# Minimum direct gap, effective hole mass and formation energy across crystals that contain magnesium

The table lists minimum direct gap, effective hole mass and formation energy for 12 crystals that contain magnesium. We compute every value with vdW-DF-C09, running SIESTA.

```
crystal      structure  minimum direct gap (eV)  hole mass (mₑ)  formation energy (eV/atom)
Mg2GeO4         spinel                     2.89             0.9                     -2.5189
Mg4CdS5          I-4m2                     2.74             0.7                     -1.4567
Mg3TeSe2         I-4m2                     2.22             0.8                     -1.1210
MgHgO2            R-3m                     2.19             1.3                     -1.7506
MgSc2SiO6        P-6m2                     1.95             1.6                     -3.2152
MgZnCd2S4           Cm                     1.72             0.4                     -0.9713
Mg2Zn2CdSe5       Imm2                     1.51             0.4                     -0.8511
Mg4SnTeSe4         R3m                     1.51             0.6                     -1.0885
Mg2HfTiO6       P4/mmm                     1.31             1.6                     -2.9256
MgZnCd2Te4          Cm                     1.15             0.2                     -0.4113
MgZnCd2Se4          Cm                     1.11             0.3                     -0.7243
MgZn2CdO4           Pm                     0.86             0.5                     -1.8483
```

The formation energy runs from -3.2152 eV/atom for MgSc2SiO6 up to -0.4113 eV/atom for MgZnCd2Te4. Effective hole mass and formation energy tend to pull in opposite directions here: a larger effective hole mass usually comes with a lower formation energy. Mg3TeSe2 breaks this: its effective hole mass is 0.8 mₑ against 0.5 mₑ for MgZn2CdO4, so it has the larger effective hole mass, yet its formation energy of -1.1210 eV/atom is higher than the -1.8483 eV/atom of MgZn2CdO4. In the series MgZnCd2S4 -0.9713 eV/atom, MgZnCd2Se4 -0.7243 eV/atom, MgZnCd2Te4 -0.4113 eV/atom, one element moves down its group, and the formation energy climbs at every step.